### Defect formation energy and density of states near the Fermi level for a set of point defects in crystals that contain platinum

Using CP2K 2026.2 with PBEsol, defect formation energy and density of states near the Fermi level were computed for 10 point defects in crystals that contain platinum, and these values make up the table below.

| crystal | crystal structure | defect | defect formation energy (eV) | DOS within 0.4 eV of the Fermi level (states/eV per atom) |
|---|---|---|---|---|
| Pt2Ge | P-62m | Pt vacancy (10-fold site), cell of 26 atoms | -0.256 | 0.25 |
| AuPt3 | C2/c | Pt-on-Au antisite, cell of 32 atoms | 0.049 | 1.19 |
| Nb3Pt | Pm-3n | H interstitial, cell of 33 atoms | 0.055 | 0.98 |
| Ga7Pt3 | Im-3m | Pt interstitial, cell of 41 atoms | 0.623 | 0.26 |
| NiPtTe2 | R3m | Pt vacancy, cell of 27 atoms | 0.953 | 0.49 |
| GaInPt | half-Heusler | Pt vacancy, cell of 23 atoms | 1.460 | 0.45 |
| PtTe2 | CdI2 type | Pt interstitial, cell of 28 atoms | 1.546 | 0.43 |
| Ni3Pd2PtSi3 | Amm2 | Pd vacancy, cell of 35 atoms | 1.732 | 0.26 |
| CuPtSn2 | P-6m2 | Sn vacancy (next to 6 Pt), cell of 31 atoms | 2.774 | 0.40 |
| Pt2Si | P31m | Pt-on-Si antisite (site 2 of 2), cell of 27 atoms | 5.071 | 0.44 |

If the crystals are sorted by density of states near the Fermi level, the defect formation energy column does not follow in any clear way. Reading down the column, the Pt-on-Si antisite in Pt2Si has the highest defect formation energy, 5.071 eV, and the Pt vacancy in Pt2Ge the lowest, -0.256 eV. Defect energies are given for neutral defects, with atoms exchanged with the pure elements.